# Effective electron mass and minimum direct gap of crystals of three elements

Using SIESTA 5.4.2 and revPBE, we calculated the effective electron mass and minimum direct gap of 9 crystals of three elements, and the table that follows lists them for each crystal.

```
crystal                    electron mass (mₑ)  minimum direct gap (eV)
CaSnF6 (R-3)                             0.93                     4.96
ZrHf3O8 (P-43m)                          1.12                     4.35
CdSnF6 (R-3)                             0.56                     3.64
Ca4ZnO5 (I4/m)                           0.40                     3.07
Si3SnO8 (R3m)                            1.20                     2.72
SrTiO3 (cubic perovskite)                0.58                     2.18
ZrP2S6 (Fdd2)                            1.67                     2.06
VTl3Se4 (I-43m)                          1.64                     1.64
SrPdF4 (I4/mcm)                          1.97                     0.96
```

The effective electron mass ranges from 0.40 mₑ for Ca4ZnO5 up to 1.97 mₑ for SrPdF4. Crystals with a larger effective electron mass tend to have a smaller minimum direct gap. Not every pair follows the trend. Compare CaSnF6 and Ca4ZnO5: the effective electron mass is 0.93 mₑ for CaSnF6 and 0.40 mₑ for Ca4ZnO5, while the minimum direct gap is 4.96 eV and 3.07 eV, so here the minimum direct gap is larger for the crystal whose effective electron mass is larger.